The table lists the net spin moments per atom of 7 crystals of space group Cmmm, as calculated with SCAN in VASP 6.6.1. Prior to these calculations, all structures were relaxed with PBEsol. It should be kept in mind that the mean atomic mass is given by the formula alone.

| crystal | net moment per atom (μB) | mean atomic mass (u) |
|---|---|---|
| TiVO4 | 0.17 | 27.1 |
| Co2NiPt | 1.22 | 92.9 |
| NbFeO4 | 0.83 | 35.5 |
| Mn2Ni9Pt | 1.18 | 69.4 |
| Fe2Ni9Pt | 1.08 | 69.6 |
| Fe7Pt | 2.35 | 73.2 |
| NbRuO4 | 0.17 | 43.0 |

The 3 crystals that contain oxygen have a mean net spin moment per atom of 0.39 μB. For the others, the mean is 1.46 μB. A tendency is seen for the net spin moment per atom to rise with the mean atomic mass: a higher mean atomic mass mostly goes with a larger net spin moment per atom. This tendency is not followed by Co2NiPt and Fe7Pt. Although Co2NiPt has the higher mean atomic mass (92.9 u, compared with 73.2 u for Fe7Pt), its net spin moment per atom of 1.22 μB is smaller than the 2.35 μB of Fe7Pt.